Crystals that contain chlorine: formation energy and band gap

Each of the 10 crystals that contain chlorine in the table was calculated with rev-vdW-DF2 using Quantum ESPRESSO, and the columns give their formation energy and band gap.

```
crystal	structure	formation energy (eV/atom)	band gap (eV)
PN2Cl	P3m1	0.661	0.000
Sb4NCl	P3m1	0.159	0.000
W4PCl	P4mm	0.048	0.000
Bi2PCl	P3m1	-0.203	0.000
Tl2SbCl	P-6m2	-0.258	0.000
NbBiCl	P3m1	-0.514	0.000
CuSn2SbCl8	P4mm	-0.770	0.446
PCl3	P6_3	-0.819	3.795
BaCSNCl	P2_1/m	-1.257	3.953
CaGeCl4	P4/nmm	-1.595	2.978
```

There is a general tendency in the table for the band gap to be smaller when the formation energy is higher. An exception is found in PCl3 and CaGeCl4, where the crystal with the higher formation energy, PCl3 (-0.819 eV/atom against -1.595 eV/atom), has the larger band gap, 3.795 eV against 2.978 eV.